**Results for crystals of space group P6_3/m: density, lattice parameter a and elastic constant C13**

Below are 10 crystals of space group P6_3/m with their density, lattice parameter a and elastic constant C13, as calculated in UPET with PET-OMat-S.

```
crystal  density (g/cm³)  a (Å)  C13 (GPa)
TlFe3S3            5.798   8.63       −6.7
Sn3Sb4             5.138  11.76       14.7
Sn3As4             4.671  11.27       16.7
Sr3GaN3            4.533   7.62       40.5
Si3Sb4             4.111  11.23       29.7
Sr3AlN3            4.024   7.64       42.5
Sn3P4              3.796  10.85       21.6
Si3As4             3.569  10.32       36.5
Si3N4              3.135   7.66      106.3
Si3P4              2.268   9.78       49.4
```

On the whole, the elastic constant C13 and the density move in opposite directions: a higher elastic constant C13 tends to come with a lower density. Sr3GaN3 and Sn3P4 go the other way. Although the elastic constant C13 of Sr3GaN3 (40.5 GPa) is higher than that of Sn3P4 (21.6 GPa), the density of Sr3GaN3 (4.533 g/cm³) is higher than that of Sn3P4 (3.796 g/cm³).

The highest elastic constant C13 in the table belongs to Si3N4 (106.3 GPa), the lowest elastic constant C13 to TlFe3S3 (−6.7 GPa). If we split the table, the 3 crystals that contain nitrogen average 63.1 GPa in elastic constant C13, and the remaining ones 23.1 GPa.